## Results for films that contain chlorine: minimum direct gap, ionisation energy and electron affinity

The values of minimum direct gap, ionisation energy and electron affinity shown here for 6 films that contain chlorine were obtained from calculations with PBE, run in PySCF. The geometries of the crystals come from an earlier relaxation with PBEsol.

```
crystal,crystal structure,film,minimum direct gap (eV),ionisation energy (eV),electron affinity (eV)
Cs2HfCl6(111),Fm-3m,11.9 Å,4.27,6.841,2.6
Cs2BrCl(11-20),R-3m,5.0 Å,4.18,5.469,1.3
K2BrCl(11-20),R-3m,6.8 Å,3.85,5.462,1.6
BaPCl(010),Cc,4.7 Å,1.29,3.700,2.4
Cd2PCl(11-20),P3m1,6.5 Å,1.27,5.387,4.1
GeSnPCl(11-20),R3m,7.8 Å,0.55,4.561,4.1
```

There is a general tendency for a larger minimum direct gap to go with a higher ionisation energy. A departure from this pattern is seen for BaPCl(010) and Cd2PCl(11-20). Their minimum direct gaps are 1.29 eV and 1.27 eV, so BaPCl(010) has the larger minimum direct gap, but the ionisation energies are 3.700 eV and 5.387 eV, so the ionisation energy of BaPCl(010) is lower.

Among these crystals, Cs2HfCl6(111) has the highest ionisation energy, 6.841 eV, and BaPCl(010) has the lowest, 3.700 eV. For BaPCl(010) and Cd2PCl(11-20), the minimum direct gap is nearly equal (1.29 eV against 1.27 eV), whereas the ionisation energy differs markedly (3.700 eV against 5.387 eV). The mean ionisation energy is 4.549 eV for the 3 crystals that contain phosphorus and 5.924 eV for all other entries.